**How crystals that contain fluorine differ in formation energy and volume per atom**

None of the values below were measured. The formation energy and volume per atom of these 16 crystals that contain fluorine were calculated with SevenNet-0+D3(BJ) in SevenNet 0.13.0.

```
crystal    structure  formation energy (eV/atom)  volume per atom (Å³)
BaSrF4         Fd-3m                     -3.9454                  18.5
LiLuF4          P2/c                     -3.7884                  11.3
BaSnF4        P4/nmm                     -3.1287                  17.5
BaIF          P4/nmm                     -3.1235                  28.9
SrPbF4        P4/nmm                     -3.0442                  16.4
RbBF4           Cmcm                     -3.0087                  18.0
Ca2SnPbF8       P4mm                     -2.9946                  15.4
LiInF4          Pbcn                     -2.6901                  12.0
Cs2InAgF6      Fm-3m                     -2.4036                  19.1
NaPF4           Cmcm                     -2.3286                  15.3
AgBF4           Cmcm                     -2.2452                  13.7
BiF3           Fm-3m                     -2.2340                  11.6
Cs2PdF6        Fm-3m                     -2.1230                  20.2
Rb2PdF6        Fm-3m                     -2.1092                  17.6
PH2C8SF3         P-1                     -0.2700                  12.0
AgAsNF           R3m                     -0.2560                  13.1
```

BaIF tops the list for volume per atom with 28.9 Å³, while LiLuF4 comes last with 11.3 Å³. As for volume per atom and formation energy, the table gives no sign that one tracks the other. The 3 crystals that contain barium have a mean volume per atom of 21.6 Å³, the others one of 15.1 Å³.